Mean nearest-neighbour distance and surface energy in films with (110) faces

I calculated the mean nearest-neighbour distance and surface energy of 15 films with (110) faces with SevenNet-0 in SevenNet 0.13.0, and the table below lists the results.

| crystal | crystal structure | film | mean nearest-neighbour distance (Å) | surface energy (J/m²) |
|---|---|---|---|---|
| IrO2(110) | rutile | 12.8 Å | 1.97 | 0.93 |
| MnFe3NiPt(110) | P4mm | 3.6 Å | 2.40 | 1.50 |
| SrCu2Sb2(110) | P4/nmm | 6.8 Å | 2.73 | 0.46 |
| Li(110) | bcc | 12.1 Å | 2.91 | 0.27 |
| GeO2(110) | I-42d | 9.0 Å | 1.73 | 1.32 |
| ZnBeO2(110) | I-42d | 9.1 Å | 1.70 | 1.03 |
| FeNi(110) | P4/mmm | 8.7 Å | 2.50 | 2.08 |
| FeCo2Ge(110) | Heusler | 6.0 Å | 2.43 | 1.80 |
| TaVC2(110) | P4/mmm | 4.4 Å | 2.01 | 1.17 |
| NiSi2(110) | fluorite | 7.7 Å | 2.32 | 0.86 |
| ScAl2GaP4(110) | P4/mmm | 10.3 Å | 2.48 | 0.45 |
| MnNiAs(110) | half-Heusler | 6.0 Å | 2.39 | 1.23 |
| Nb(110) | bcc | 7.0 Å | 2.82 | 2.47 |
| Al2RhRu(110) | P4/mmm | 8.5 Å | 2.51 | 2.11 |
| AlIr(110) | CsCl type | 8.5 Å | 2.52 | 1.75 |

The largest mean nearest-neighbour distance here belongs to Li(110), at 2.91 Å. At the other end is ZnBeO2(110), with 1.70 Å. In this set the surface energy does not follow the mean nearest-neighbour distance in any clear way. A similar mean nearest-neighbour distance does not mean a similar surface energy here: ScAl2GaP4(110) has 2.48 Å and 0.45 J/m², Al2RhRu(110) has 2.51 Å and 2.11 J/m².